The following data cover 6 crystals that contain aluminium. For each crystal they give the effective hole mass and mean nearest-neighbour distance, calculated with RPBE in VASP 6.6.1.

\begin{tabular}{lrrr}
\hline
crystal & structure & hole mass (mₑ) & mean nearest-neighbour distance (Å) \\
\hline
Al5InAs6 & P31m & 0.23 & 2.51 \\
AlGaInP3 & P3m1 & 0.24 & 2.43 \\
Al5InP6 & P31m & 0.40 & 2.41 \\
GaAlN2 & P3m1 & 0.65 & 1.94 \\
YAlO3 & R-3 & 1.83 & 2.00 \\
Al5InN6 & P31m & 0.67 & 1.93 \\
\hline
\end{tabular}

At 2.51 Å, the mean nearest-neighbour distance of Al5InAs6 is the largest in the set. At 1.93 Å, that of Al5InN6 is the smallest. The data show a tendency for the mean nearest-neighbour distance and the effective hole mass to move in opposite directions. A crystal with a larger mean nearest-neighbour distance mostly has a smaller effective hole mass. The trend does not hold for YAlO3 relative to GaAlN2. The mean nearest-neighbour distance is larger for YAlO3 (2.00 Å) than for GaAlN2 (1.94 Å). The effective hole mass of YAlO3 (1.83 mₑ) is nonetheless larger than that of GaAlN2 (0.65 mₑ). In the series Al5InN6 1.93 Å, Al5InP6 2.41 Å, Al5InAs6 2.51 Å, one element moves down a group while the rest stays fixed. The mean nearest-neighbour distance rises at every step.